**Calculated maximum atomic spin moment and mean nearest-neighbour distance of crystals that contain manganese**

Using VASP with PBEsol, I obtained the maximum atomic spin moment and mean nearest-neighbour distance of 9 crystals that contain manganese, listed in the table below.

```
crystal,max. spin moment of an atom (μB),mean nearest-neighbour distance (Å)
Mn3Sn2IN (R3m),1.8,2.1743
CsMn2P2 (I4/mmm),1.8,2.5102
Mn3GaFe3As (P-4m2),2.2,2.5359
Mn2FeCo (P4/mmm),2.3,2.4112
Ca2TiMnO6 (Fm-3m),2.6,2.0251
Mn6ZnAgC2 (P4/mmm),2.8,2.0808
Mn3CoNi2Pt2 (C2/m),3.2,2.5851
MnFe2Ni5Pt4 (Pmm2),3.4,2.5363
MnCdC2O6 (R-3),4.5,1.4827
```

The mean nearest-neighbour distance and the maximum atomic spin moment do not appear to be related in any clear way here. Of the crystals in the table, Mn3CoNi2Pt2 has the largest mean nearest-neighbour distance (2.5851 Å) and MnCdC2O6 the smallest (1.4827 Å). For CsMn2P2 and MnFe2Ni5Pt4 I obtain nearly equal mean nearest-neighbour distances (2.5102 Å and 2.5363 Å) but distinctly different maximum atomic spin moments, namely 1.8 μB and 3.4 μB.